The following values of gap between filled and empty levels, distance to the site's neighbours and change in volume per atom were obtained from SCAN+rVV10 calculations in VASP for 6 point defects in crystals that contain oxygen.

```
crystal  crystal structure                      defect  gap between filled and empty levels (eV)  mean distance to neighbours (Å)  change in volume (%)
Pb3O4                 Pbam   P-doped, cell of 28 atoms                                     0.000                            1.754                  -4.4
MgMoO4                P2/c  Ag-doped, cell of 24 atoms                                     0.000                            2.196                   3.3
WO3                 P6/mmm                    11.1% Ag                                     0.000                            1.954                  -0.1
SnO2              P4_2/mnm  Si-doped, cell of 24 atoms                                     0.227                            2.213                   5.9
SrBi2O4               C2/m  Cd-doped, cell of 28 atoms                                     0.837                            2.208                  -1.7
AlAgO2            P6_3/mmc                     6.25% S                                     1.853                            2.244                   4.2
```

The distance to the site's neighbours ranges from 1.754 Å for P-doped Pb3O4 to 2.244 Å for AlAgO2 with 6.25% S. In most cases, the crystals with a larger distance to the site's neighbours are also those with a larger gap between filled and empty levels. One exception concerns Si-doped SnO2 and Cd-doped SrBi2O4. The distance to the site's neighbours is larger for Si-doped SnO2 (2.213 Å) than for Cd-doped SrBi2O4 (2.208 Å), while the gap between filled and empty levels of Si-doped SnO2, at 0.227 eV, is smaller than that of Cd-doped SrBi2O4, at 0.837 eV.